The defect formation energy and maximum shift of a host atom shown here for 18 fluorine interstitials were obtained by calculation, with r2SCAN as the method and VASP as the program.

\begin{tabular}{lrrrr}
\hline
crystal & crystal structure & defect & defect formation energy (eV) & max. shift of a host atom (Å) \\
\hline
NiSi3P4 & I-42m & F interstitial, cell of 33 atoms & -0.577 & 1.28 \\
CaH2 & Pnma & F interstitial, cell of 25 atoms & -3.390 & 2.76 \\
NaAuF4 & I4/mcm & F interstitial, cell of 25 atoms & 0.505 & 0.22 \\
WMoO6 & P4mm & F interstitial, cell of 33 atoms & 0.394 & 0.25 \\
PbF2 & Pnma & F interstitial, cell of 25 atoms & 3.558 & 1.20 \\
TeO2 & P4\_12\_12 & F interstitial, cell of 25 atoms & -0.332 & 1.07 \\
K2GeF6 & P-3m1 & F interstitial, cell of 28 atoms & 1.055 & 0.56 \\
Si5Sn3 & Pmm2 & F interstitial, cell of 33 atoms & -2.229 & 0.04 \\
GaB2As3 & P3m1 & F interstitial, cell of 37 atoms & -2.426 & 0.08 \\
SiC & P6\_3mc & F interstitial, cell of 49 atoms & 2.210 & 0.10 \\
Mg4PbAs2P2 & P4/mmm & F interstitial, cell of 37 atoms & -2.737 & 0.12 \\
ScZnInO4 & R3m & F interstitial, cell of 29 atoms & -0.992 & 0.29 \\
ZnCd2SeS2 & P3m1 & F interstitial, cell of 25 atoms & -1.938 & 0.27 \\
MgZnO2 & R-3m & F interstitial, cell of 29 atoms & 1.745 & 1.51 \\
CdHgSeS & R3m & F interstitial, cell of 29 atoms & -1.772 & 0.25 \\
ZrHf2GeO8 & I-42m & F interstitial, cell of 25 atoms & 0.946 & 0.34 \\
AlIn2P3 & P3m1 & F interstitial, cell of 25 atoms & -2.552 & 0.34 \\
Si3GeO8 & C2 & F interstitial, cell of 25 atoms & 0.391 & 0.79 \\
\hline
\end{tabular}

In this set, the defect formation energy does not follow the maximum shift of a host atom in any recognisable way. Grouping by whether they contain fluorine, we find a mean defect formation energy of 1.706 eV for the 3 that do and -0.884 eV for those that do not. We treat the defects as neutral, with energies for atoms exchanged with the pure elements.